Here we have 9 point defects in crystals that contain tin. Their change in volume per atom and distance to the site's neighbours were computed with PBE, using the unnamed plane-wave code.

\begin{tabular}{lrrrr}
\hline
crystal & crystal structure & defect & change in volume (\%) & mean distance to neighbours (Å) \\
\hline
SnPb2TeSe2 & Immm & Na-doped, cell of 30 atoms & -0.738 & 3.134 \\
Si3Sn & P-4m2 & As-doped, +1.6\% biaxial strain in the (001) plane, cell of 32 atoms & -0.122 & 2.514 \\
Ge7Sn & Amm2 & Tl-doped, cell of 32 atoms & 0.314 & 2.643 \\
Si3Ge2Sn2C3 & R3m & Sb-doped, cell of 40 atoms & 0.535 & 2.227 \\
Si2Ge2Sn & R3m & As-doped, cell of 30 atoms & 1.053 & 2.640 \\
SrSnB2O6 & R-3 & In-doped, cell of 40 atoms & 1.186 & 2.175 \\
Si2Ge13Sn & P3m1 & 7.69\% In & 2.710 & 2.682 \\
GeSnO4 & I4\_1/a & 25\% In & 3.199 & 2.125 \\
GeSnP4O14 & P1 & 25\% Si & 3.749 & 1.629 \\
\hline
\end{tabular}

If you compare crystals two at a time, the one with the larger change in volume per atom mostly has the smaller distance to the site's neighbours. Look at Si2Ge13Sn with 7.69% In and As-doped Si3Sn to see that the rule is not strict: Si2Ge13Sn with 7.69% In has a larger change in volume per atom (2.710 % against −0.122 %), but a larger distance to the site's neighbours (2.682 Å against 2.514 Å). For the change in volume per atom, the extremes are GeSnP4O14 with 25% Si (3.749 %) and Na-doped SnPb2TeSe2 (−0.738 %).